# Crystals of space group P3m1: Young's modulus, elastic constant C13 and Debye temperature

Here are 10 crystals of space group P3m1 with their Young's modulus, elastic constant C13 and Debye temperature. The values come from MACE-MPA-0 calculations run in MACE.

```
crystal,Young's modulus (GPa),C13 (GPa),elastic Debye temperature (K)
Si3Ge,124,33.64,480.20
Cd8TeSe3S4,37,29.16,179.58
In2CS,48,15.23,221.55
ZrTiMo2N4,393,206.63,675.35
Be2Cd4Se3S3,47,37.90,224.44
GaAuS2,31,60.48,160.13
LaEuO3,97,71.90,300.00
Al3NiRhIr,188,126.15,392.51
SiGePbC,55,38.93,215.70
TaWMo2C4,402,266.38,543.20
```

TaWMo2C4 has the highest Young's modulus in the table at 402 GPa, and GaAuS2 the lowest at 31 GPa. As a rule, though with exceptions, the Debye temperature is higher where the Young's modulus is higher. SiGePbC and Be2Cd4Se3S3 go against this. SiGePbC has the higher Young's modulus of the two (55 GPa against 47 GPa), yet its Debye temperature is lower: 215.70 K against 224.44 K. Averaged over the 4 crystals that contain sulfur, the Young's modulus is 41 GPa. For the rest it is 210 GPa.